### Calculated substitution energy and density of states near the Fermi level of point defects in crystals that contain hafnium

Listed here are 14 point defects in crystals that contain hafnium together with their substitution energy and density of states near the Fermi level. The calculations used r2SCAN as implemented in VASP.

```
crystal     crystal structure                      defect  substitution energy (eV)  DOS within 0.4 eV of the Fermi level (states/eV per atom)
Hf3Si2                 P4/mbm  Sb-doped, cell of 30 atoms                       1.1                                                      0.594
Hf4TiC5                  R-3m  Nb-doped, cell of 30 atoms                       0.6                                                      0.143
HfB2                   P6/mmm  Nb-doped, cell of 24 atoms                       0.9                                                      0.137
HfAl3                  I4/mmm  Sc-doped, cell of 40 atoms                      -0.1                                                      0.261
HfTi4N5                  R-3m   P-doped, cell of 40 atoms                       3.8                                                      0.392
Hf2CN                    C2/m  Ta-doped, cell of 32 atoms                       1.7                                                      0.220
HfNi2Si2               I4/mmm  Ag-doped, cell of 25 atoms                       2.3                                                      0.478
HfTi7N4                  Amm2   S-doped, cell of 24 atoms                       1.9                                                      0.475
Zr7HfN8                  C2/m  Bi-doped, cell of 32 atoms                       7.7                                                      0.327
Zr2HfTiSi4                 Pm  Mo-doped, cell of 32 atoms                       1.3                                                      0.344
Hf4Co7Ge6               Im-3m  Ir-doped, cell of 34 atoms                      -1.1                                                      0.467
HfW2              cubic Laves   V-doped, cell of 24 atoms                       0.0                                                      0.447
HfWGeC                    R3m   N-doped, cell of 28 atoms                      -0.5                                                      0.338
HfTi3C2N2              P4/mmm  Mo-doped, cell of 32 atoms                       2.4                                                      0.314
```

The substitution energy is highest for Bi-doped Zr7HfN8 and lowest for Ir-doped Hf4Co7Ge6, at 7.7 eV and -1.1 eV respectively. The density of states near the Fermi level and the substitution energy of these crystals vary independently, as far as the table shows.

The defects are neutral, and their energies are for atoms exchanged with the pure elements.